Calculations with PBEsol, carried out in VASP, provided the work function, surface energy and mean nearest-neighbour distance of the 15 films with (0001) faces given in the table.

| crystal | crystal structure | film | work function (eV) | surface energy (J/m²) | mean nearest-neighbour distance (Å) |
|---|---|---|---|---|---|
| Ni3S2(0001) | R32 | 7.0 Å | 5.3 | 1.5 | 2.187 |
| CdAg3(0001) | P6_3/mmc | 7.1 Å | 4.5 | 0.9 | 2.896 |
| Ni(0001) | hcp | 6.0 Å | 5.2 | 2.2 | 2.432 |
| Zn(0001) | hcp | 12.0 Å | 4.2 | 0.5 | 2.612 |
| Ir3W(0001) | P6_3/mmc | 8.8 Å | 5.4 | 3.0 | 2.632 |
| Cu(0001) | hcp | 4.2 Å | 4.9 | 1.6 | 2.491 |
| CrSi2(0001) | P6_422 | 10.5 Å | 4.3 | 2.2 | 2.388 |
| CoIr2(0001) | CdI2 type | 6.4 Å | 5.6 | 2.2 | 2.537 |
| Te(0001) | P3_121 | 4.0 Å | 4.1 | 0.6 | 2.598 |
| Co2Ru(0001) | CdI2 type | 6.1 Å | 5.0 | 2.7 | 2.497 |
| Al(0001) | P6_3/mmc | 16.6 Å | 4.2 | 1.0 | 2.823 |
| Ru(0001) | hcp | 6.4 Å | 5.1 | 2.9 | 2.572 |
| Pt2Sn3(0001) | P6_3/mmc | 6.5 Å | 3.9 | 0.9 | 2.696 |
| La(0001) | P6_3/mmc | 14.7 Å | 3.3 | 0.8 | 3.538 |
| Ti(0001) | hcp | 18.3 Å | 4.5 | 2.2 | 2.771 |

With 3.0 J/m², Ir3W(0001) has the highest surface energy of all crystals in the table, whereas the surface energy of Zn(0001) is lowest, at 0.5 J/m². The work functions and surface energies in the table are broadly correlated: crystals with a larger work function mostly show a higher surface energy. Counter to this tendency, the surface energy of Ni3S2(0001) (1.5 J/m²) is lower than that of CrSi2(0001) (2.2 J/m²), even though the work function of Ni3S2(0001) is larger (5.3 eV vs 4.3 eV).